Calculated outward shift of the neighbours and maximum shift of a host atom of point defects in crystals that contain silicon

Below are 13 point defects in crystals that contain silicon with their outward shift of the neighbours and maximum shift of a host atom, all calculated with SevenNet-0 using SevenNet 0.13.0.

\begin{tabular}{lrrrr}
\hline
crystal & crystal structure & defect & mean outward shift of neighbours (Å) & max. shift of a host atom (Å) \\
\hline
Ta2Si & I4/mcm & Ta vacancy, cell of 23 atoms & 0.01 & 0.082 \\
SiGe3 & P3m1 & Ge-on-Si antisite (site 1 of 3), cell of 36 atoms & 0.04 & 0.049 \\
W4Si5Ge3 & Pm & W vacancy (site 4 of 4), cell of 23 atoms & -0.04 & 0.201 \\
Ge2SiN4 & P2\_1/m & Si-on-Ge antisite (site 2 of 2), cell of 28 atoms & -0.09 & 0.093 \\
Si5GeN8 & I-4 & Si-on-N antisite (next to 3 Si), cell of 28 atoms & 0.29 & 0.313 \\
SiGePbC & R3m & C vacancy, cell of 27 atoms & -0.22 & 0.216 \\
ZrTiSi4 & Amm2 & Ti vacancy, cell of 29 atoms & -0.07 & 0.162 \\
Hf2Si3C5 & P3m1 & Si-on-C antisite (site 4 of 5), cell of 30 atoms & 0.32 & 0.368 \\
Hf4Ni4Si3Pb & P-43m & Ni-on-Hf antisite (site 2 of 2), cell of 24 atoms & -0.05 & 0.176 \\
MoSiC2 & R3m & Si vacancy, cell of 27 atoms & 0.32 & 0.518 \\
Si3Sn & P3m1 & Sn vacancy, cell of 35 atoms & -0.40 & 0.605 \\
Si5Ge2 & R-3m & Ge-on-Si antisite (site 2 of 5), cell of 42 atoms & 0.05 & 0.051 \\
Sc2TiSiO7 & Cm & O vacancy (site 3 of 5), cell of 32 atoms & -0.27 & 0.321 \\
\hline
\end{tabular}

In this table, outward shift of the neighbours and maximum shift of a host atom show no clear relation.